## Data set on crystals that contain phosphorus: maximum atomic spin moments

This section reports the maximum atomic spin moments of 8 crystals that contain phosphorus. The values were calculated with Quantum ESPRESSO, using PBE. The crystal structures used here had previously been relaxed with PBEsol. Unlike the other columns, the mean atomic mass is obtained directly from the composition.

| crystal | mean atomic mass (u) | max. spin moment of an atom (μB) |
|---|---|---|
| MnCdSn2P2N2 (P3m1) | 61.84 | 1.70 |
| MnWAsP (P3m1) | 86.17 | 1.88 |
| Li4Fe4SbAsP2 (I4mm) | 42.48 | 0.24 |
| CrP (P6_3/mmc) | 41.48 | 1.44 |
| BaFe2BiP (I4mm) | 97.79 | 0.37 |
| BaMoP2O8 (C2/m) | 35.27 | 1.05 |
| Mn3NiP (P4/mmm) | 50.90 | 3.66 |
| MnSnPN (P3m1) | 54.66 | 1.80 |

When the mean atomic mass is compared with the maximum atomic spin moment across the table, no systematic trend emerges. Of the crystals listed, Mn3NiP has the largest maximum atomic spin moment, 3.66 μB, and Li4Fe4SbAsP2 has the smallest maximum atomic spin moment, 0.24 μB. The mean maximum atomic spin moment is 2.26 μB among the 4 crystals that contain manganese and 0.78 μB among those that do not.